# The volume per atom and density of crystals of four elements

Using VASP with PBE, the volume per atom and density were calculated for each of 15 crystals of four elements, and the table records the results.

| crystal | volume per atom (Å³) | density (g/cm³) |
|---|---|---|
| KLiICl (R3m) | 30.178 | 2.9 |
| NaLiSc2O4 (C2/m) | 11.294 | 3.4 |
| K2WCl2F4 (P4/mmm) | 22.082 | 3.4 |
| LiMg6AlO8 (P4/mmm) | 9.293 | 3.4 |
| Zn3Ge3P4F4 (Imm2) | 19.194 | 3.8 |
| CaMgNi4O8 (I-4) | 10.949 | 4.6 |
| AlIn2Sb2P (P3m1) | 30.934 | 4.8 |
| ZnCdSeS (R3m) | 24.813 | 4.8 |
| Zn3TeSeS (Cm) | 24.213 | 5.0 |
| Mg3Hg4Se5S2 (R3m) | 28.000 | 5.7 |
| Y2SbTe2S (P-3m1) | 27.724 | 5.9 |
| Zn3Hg2Se2S3 (R3m) | 24.134 | 5.9 |
| Hf3Ti4NbSi8 (Pmm2) | 15.905 | 6.8 |
| MnCo9PtRu (P3m1) | 11.741 | 10.4 |
| HfTaAlC (P6_3mc) | 15.440 | 10.7 |

Sorting the crystals by volume per atom left their density values in no recognisable order. The density was computed as the mean atomic mass divided by the volume per atom. The factor 1.6605 converted the ratio from u per Å³ to g/cm³.

Averaged over the 3 crystals that contain lithium, the density was 3.2 g/cm³. The remaining crystals averaged 6.0 g/cm³. Reading down the column, we found the highest density for HfTaAlC (10.7 g/cm³) and the lowest density for KLiICl (2.9 g/cm³).

Calculations with PBE usually overestimate volumes slightly, which leads to densities that are slightly too low. Whether all of these crystals can actually be made was not settled by the calculations, and some of them exist only on paper.